This table reports calculated band gap and effective electron mass for 9 crystals that contain aluminium. All values come from LDA (VWN) calculations performed in FLEUR MaX-R8.1. Prior to these calculations, all structures were relaxed with PBEsol.

| crystal | structure | band gap (eV) | electron mass (mₑ) |
|---|---|---|---|
| AlB2As3 | Imm2 | 0.4 | 0.338 |
| Al2AsP | R3m | 1.3 | 0.316 |
| Al3As2P | P3m1 | 1.3 | 0.322 |
| YAl2InN4 | P3m1 | 1.4 | 0.220 |
| MgAl2C2 | P-3m1 | 1.7 | 0.365 |
| YAlInN3 | P2_1 | 2.0 | 0.377 |
| ScAlIn2O6 | R3 | 2.5 | 0.327 |
| ScAl2N3 | P3m1 | 2.8 | 1.106 |
| YAlO3 | I4/mcm | 3.6 | 0.632 |

ScAl2N3 shows the largest effective electron mass in the set, 1.106 mₑ, while the smallest effective electron mass, 0.220 mₑ, is found for YAl2InN4. For most pairs of crystals in the table, the one with the larger band gap also has the larger effective electron mass. YAl2InN4 and AlB2As3 go against this tendency. YAl2InN4 has the larger band gap of the two (1.4 eV against 0.4 eV). Yet its effective electron mass is smaller: 0.220 mₑ against 0.338 mₑ.